# Crystals of space group Pm compared by density, formation energy and mean nearest-neighbour distance

For this exercise we calculated the density, formation energy and mean nearest-neighbour distance of 16 crystals of space group Pm with PBE+D3(BJ), using the unnamed code, and collected the results in the table.

| crystal | density (g/cm³) | formation energy (eV/atom) | mean nearest-neighbour distance (Å) |
|---|---|---|---|
| ReMoS4 | 6.7 | −0.722 | 2.3847 |
| CrMoS6 | 2.9 | −0.229 | 2.0874 |
| NbMo3S8 | 5.0 | −0.881 | 2.4188 |
| WMo3Te6Se2 | 8.3 | −0.277 | 2.6614 |
| NbMo3Te8 | 8.0 | −0.299 | 2.7406 |
| TiPt3Se7S | 8.3 | −0.533 | 2.4736 |
| W3MoTe7Se | 9.3 | −0.152 | 2.7165 |
| CrMoO6 | 3.4 | −1.763 | 1.6671 |
| NbW3Te8 | 9.4 | −0.172 | 2.7513 |
| Hf2WMoSe3S5 | 7.1 | −0.989 | 2.4832 |
| HfPt3Se7S | 8.8 | −0.574 | 2.5065 |
| CrMoSe6 | 4.9 | 0.046 | 2.2278 |
| Ti2Br3Cl3 | 3.5 | −1.586 | 2.4577 |
| Al3B5P8 | 2.7 | −0.042 | 1.9845 |
| Sb4Te4SeS | 6.2 | −0.160 | 2.8467 |
| NbMo3Se8 | 7.0 | −0.611 | 2.5481 |

Of the crystals in the table, NbW3Te8 has the highest density, 9.4 g/cm³, and Al3B5P8 has the lowest, 2.7 g/cm³. Compare the mean nearest-neighbour distance with the density: where one is larger, the other is usually higher too. The tendency does not hold for Sb4Te4SeS and HfPt3Se7S. The mean nearest-neighbour distance of Sb4Te4SeS is larger, 2.8467 Å against 2.5065 Å, but its density, 6.2 g/cm³, is lower than that of HfPt3Se7S, 8.8 g/cm³. NbMo3Se8 and TiPt3Se7S likewise do not follow the pattern, because NbMo3Se8 combines the larger mean nearest-neighbour distance (2.5481 Å versus 2.4736 Å) with a density that is lower (7.0 g/cm³ versus 8.3 g/cm³). Compare Hf2WMoSe3S5 and Ti2Br3Cl3. The mean nearest-neighbour distance hardly differs (2.4832 Å against 2.4577 Å), while the density differs clearly (7.1 g/cm³ against 3.5 g/cm³).